For this exercise we take 10 point defects in crystals that contain nitrogen and tabulate their change in volume per atom and distance to the site's neighbours, values that were calculated with PBE using VASP.

| crystal | crystal structure | defect | change in volume (%) | mean distance to neighbours (Å) |
|---|---|---|---|---|
| Sc2InN3 | P-3m1 | Ti-doped, cell of 36 atoms | −1.0 | 2.1726 |
| TaNb3V2N6 | P3m1 | 11.1% W | −0.4 | 2.1825 |
| ZnSiN2 | Cm | 25% Au, +3% biaxial strain in the (11-20) plane | −0.2 | 2.2012 |
| Ta2W3N5 | P-6m2 | Nb-doped, cell of 40 atoms | 0.2 | 2.2476 |
| ZrN | rock salt | Ti-doped, cell of 32 atoms | −1.1 | 2.2487 |
| TaNb5N6 | Pmm2 | 20% Hf | 1.4 | 2.2747 |
| In6PN5 | Cm | Pb-doped, cell of 36 atoms | 1.2 | 2.3767 |
| TaNb2N3 | Pmn2_1 | 16.7% S | 7.0 | 2.3878 |
| Ta3CN2 | Amm2 | 16.7% Bi | 5.6 | 2.4659 |
| Ca2NCl | P-3m1 | S-doped, cell of 36 atoms | 2.8 | 2.6928 |

Of all the crystals in the table, TaNb2N3 with 16.7% S has the largest change in volume per atom, 7.0 %, and Ti-doped ZrN the smallest, −1.1 %. As a rule, though not without exceptions, a larger change in volume per atom goes together with a larger distance to the site's neighbours in this table.

A case that runs against it is TaNb3V2N6 with 11.1% W, whose change in volume per atom of −0.4 % exceeds the −1.1 % of Ti-doped ZrN, while its distance to the site's neighbours of 2.1825 Å is smaller than the value for Ti-doped ZrN, 2.2487 Å. The 5 crystals that contain tantalum have a mean change in volume per atom of 2.8 %, while the others average 0.3 %.